The formation energy and net spin moment per atom outside the frozen 4f shells shown here for 8 crystals of space group Imm2 were not measured but calculated, with PBE as implemented in VASP 6.6.1.

```json
[
  {"crystal": "TbFe11Mo", "formation energy (eV/atom)": -0.01, "net moment per atom, without frozen 4f (μB)": 1.6},
  {"crystal": "SmTiFe11C", "formation energy (eV/atom)": -0.07, "net moment per atom, without frozen 4f (μB)": 1.6},
  {"crystal": "HoNi9Mo3", "formation energy (eV/atom)": -0.16, "net moment per atom, without frozen 4f (μB)": 0.0},
  {"crystal": "TbCrFe9Mo2", "formation energy (eV/atom)": -0.01, "net moment per atom, without frozen 4f (μB)": 1.0},
  {"crystal": "PrTiFe11", "formation energy (eV/atom)": -0.03, "net moment per atom, without frozen 4f (μB)": 1.6},
  {"crystal": "ErTiCo11", "formation energy (eV/atom)": -0.14, "net moment per atom, without frozen 4f (μB)": 1.2},
  {"crystal": "NdV4Tl7Fe", "formation energy (eV/atom)": 0.33, "net moment per atom, without frozen 4f (μB)": 0.1},
  {"crystal": "TbTiFe11C", "formation energy (eV/atom)": -0.09, "net moment per atom, without frozen 4f (μB)": 1.5}
]
```

Within this set of crystals, the formation energy and the net spin moment per atom outside the frozen 4f shells showed no clear connection. Among these crystals, HoNi9Mo3 had the lowest formation energy (-0.16 eV/atom) and NdV4Tl7Fe the highest (0.33 eV/atom). The calculations themselves did not show that all the crystals were attainable, and some were known only as theoretical structures.